# Crystals that contain lithium and their calculated density and volume per atom

The table below lists the density and volume per atom of 14 crystals that contain lithium, all calculated with PBEsol in GPAW 26.7.0. It should be kept in mind that calculations like these leave open whether all of the crystals can be made, as some exist only on paper.

```
crystal      structure  density (g/cm³)  volume per atom (Å³)
LiScTeSe           R3m              3.8                  28.3
Li5Zn2            R-3m              2.5                  15.7
Li6ScPb           R-3m              3.1                  19.4
Li4GaIn2Bi        R-3m              5.9                  19.0
Li8Cd4Pd3Sn      Pm-3m              6.3                  15.5
Li4Ag2BiSb       P-4m2              6.5                  18.3
LiAuI2             R3m              5.9                  32.4
LiIn7            P-6m2              7.0                  24.2
LiLaCdP2          Pmmm              5.5                  19.2
LiMgGa2Ge2        P3m1              4.8                  18.2
LiInSn        P6_3/mmc              5.8                  23.1
Li2Fe2AsP         P4mm              4.7                  13.7
LiMgSn        P6_3/mmc              3.9                  21.5
Li3MgTl4         P-4m2              8.0                  22.4
```

Of all the crystals in the table, Li3MgTl4 shows the highest density (8.0 g/cm³) and Li5Zn2 the lowest (2.5 g/cm³). The volume per atom and the density show no clear relation to each other in this table. All densities here follow from the relation density = mean atomic mass / volume per atom, where a mass in u and a volume in Å³ give g/cm³ once the ratio is multiplied by 1.6605. Similar volumes per atom, 15.7 Å³ for Li5Zn2 and 15.5 Å³ for Li8Cd4Pd3Sn, go here with distinctly different densities, 2.5 g/cm³ and 6.3 g/cm³.